This table holds longitudinal speed of sound and band gap of 9 crystals that contain zinc. None of it is measured. I calculated everything with rVV10 in the unnamed code. I took the mean atomic mass from the formula, not from the calculations.

| crystal | structure | longitudinal speed of sound (km/s) | band gap (eV) | mean atomic mass (u) |
|---|---|---|---|---|
| ZnGa2SiAs4 | I-42m | 4.92 | 0.2 | 66.57 |
| ZnAlGaSiAs4 | I-4 | 5.16 | 0.7 | 61.23 |
| Zn2HgS3 | P1 | 3.70 | 0.7 | 71.25 |
| ZnPbS2 | P6_3mc | 3.45 | 0.8 | 84.17 |
| Zn5HgS6 | P1 | 4.54 | 0.9 | 59.99 |
| ZnAl2SiAs4 | I-42m | 5.44 | 1.0 | 55.89 |
| ZnCdC2N4 | P-3m1 | 5.45 | 2.1 | 32.23 |
| ZnCdC2N4 | R-3m | 5.43 | 2.1 | 32.23 |
| ZnWO4 | P2/c | 5.26 | 2.8 | 52.20 |

- The longitudinal speed of sound ranges from 3.45 km/s for ZnPbS2 to 5.45 km/s for ZnCdC2N4 (P-3m1).
- Where the mean atomic mass is higher, the longitudinal speed of sound is mostly lower.
- ZnGa2SiAs4 and Zn5HgS6 go against this. ZnGa2SiAs4 has the higher mean atomic mass (66.57 u against 59.99 u), yet its longitudinal speed of sound is higher: 4.92 km/s against 4.54 km/s.
- Averaged over the 3 crystals that contain sulfur, the longitudinal speed of sound is 3.90 km/s. For the others it is 5.28 km/s.